The band gap and formation energy given here for 10 crystals that contain zinc are calculated values, obtained with LDA in VASP. The column of mean atomic mass is taken from the formulae and does not depend on the calculations.

```
crystal      structure  band gap (eV)  formation energy (eV/atom)  mean atomic mass (u)
Mg3ZnO4         P4/mmm           2.80                      -2.759                    25
Mg3ZnTe4         P-43m           1.86                      -0.714                    81
MgZnCd4S6           Pm           1.36                      -0.842                    61
RbZnCO3F         P-6m2           1.08                      -1.893                    33
ZnSiAs2          I-42d           0.99                      -0.174                    61
Zn6Te3SeS2          Cm           0.95                      -0.559                    77
ZnCd3Se4         P-43m           0.58                      -0.560                    90
ZnSnSe2         I4/mcm           0.00                      -0.020                    86
Zn3Pb2Te4Se       Imm2           0.00                      -0.257                   120
Na6ZnSn2          C2/m           0.00                      -0.176                    49
```

With -0.020 eV/atom, the formation energy of ZnSnSe2 is the highest in the table. That of Mg3ZnO4, -2.759 eV/atom, is the lowest. Crystals with a higher formation energy tend to have a smaller band gap. One departure is seen for Mg3ZnTe4, whose formation energy of -0.714 eV/atom is higher than the -1.893 eV/atom of RbZnCO3F, while its band gap of 1.86 eV is larger than the 1.08 eV of RbZnCO3F.